# Fermi velocity, density of states near the Fermi level and mean nearest-neighbour distance, crystals that contain yttrium

Calculated Fermi velocity, density of states near the Fermi level and mean nearest-neighbour distance of 7 crystals that contain yttrium. Method PBE, program VASP. The mean atomic mass is not calculated but taken from the formula.

| crystal | structure | mean atomic mass (u) | mean Fermi velocity (×10⁵ m/s) | DOS within 0.2 eV of the Fermi level (states/eV per atom) | mean nearest-neighbour distance (Å) |
|---|---|---|---|---|---|
| YCoC2 | Amm2 | 43.0 | 2.280 | 0.4 | 1.833 |
| YS | rock salt | 60.5 | 8.567 | 0.5 | 2.764 |
| YNbZnNi | Pm | 76.5 | 1.892 | 1.0 | 2.606 |
| Y2Si | R-3m | 68.6 | 2.484 | 1.1 | 2.836 |
| LaY | R-3m | 113.9 | 3.296 | 1.3 | 3.630 |
| YZr | WC type | 90.1 | 2.547 | 1.5 | 3.338 |
| PrY | R-3m | 114.9 | 1.200 | 3.5 | 3.579 |

Mean nearest-neighbour distance is largest for LaY (3.630 Å) and smallest for YCoC2 (1.833 Å). Where mean nearest-neighbour distance is larger, density of states near the Fermi level is mostly higher as well. An exception is YS: its mean nearest-neighbour distance is larger than that of YNbZnNi (2.764 Å against 2.606 Å), yet its density of states near the Fermi level is lower (0.5 states/eV per atom against 1.0 states/eV per atom). Despite close mean nearest-neighbour distance values of 3.630 Å and 3.579 Å, LaY and PrY differ clearly in density of states near the Fermi level: 1.3 states/eV per atom and 3.5 states/eV per atom.